**Survey of lattice parameter b and volume per atom in crystals of space group P2/m that contain sulfur**

This table brings together the lattice parameter b and volume per atom of 16 crystals of space group P2/m that contain sulfur. The numbers come from calculations with PBE+D3(BJ) in VASP 6.6.1. Unlike the other columns, the mean atomic mass is taken straight from the formula.

| crystal | mean atomic mass (u) | b (Å) | volume per atom (Å³) |
|---|---|---|---|
| WMoS4 | 68.0 | 3.1460 | 17.031 |
| ZrTiSn2S8 | 52.7 | 3.5847 | 21.372 |
| Hf3NbS8 | 73.7 | 3.5202 | 20.610 |
| ZrHfTiSnS8 | 57.7 | 3.5687 | 21.040 |
| HfTaTe2S2 | 113.1 | 3.5421 | 23.415 |
| ZrSnSe2S2 | 72.0 | 3.7114 | 23.907 |
| HfSn3S8 | 65.9 | 3.6449 | 22.388 |
| ZrHfTaNbS8 | 66.7 | 3.4467 | 19.786 |
| ZrHfTi2S8 | 51.8 | 3.4977 | 19.890 |
| Hf2TiSnS8 | 65.0 | 3.5620 | 21.114 |
| Mo2Se3S | 76.8 | 3.2451 | 19.123 |
| TaPtS4 | 84.0 | 3.4950 | 19.097 |
| ZrTiTaNbS8 | 55.8 | 3.3970 | 19.022 |
| Zr2TiSnS8 | 50.5 | 3.5775 | 21.088 |
| TaNb3S8 | 59.7 | 3.3250 | 18.941 |
| TiSeS | 53.0 | 3.4085 | 19.244 |

The largest lattice parameter b belongs to ZrSnSe2S2 and the smallest lattice parameter b to WMoS4, with 3.7114 Å and 3.1460 Å respectively. As a rule, though not without exceptions, a crystal with a larger volume per atom in this table also has a larger lattice parameter b. Not every crystal fits, though. HfTaTe2S2 has a volume per atom of 23.415 Å³ against 21.088 Å³ for Zr2TiSnS8, but its lattice parameter b, at 3.5421 Å, is smaller than the 3.5775 Å of Zr2TiSnS8. The 6 crystals that contain tin have a mean lattice parameter b of 3.6082 Å, compared with 3.4023 Å for the rest.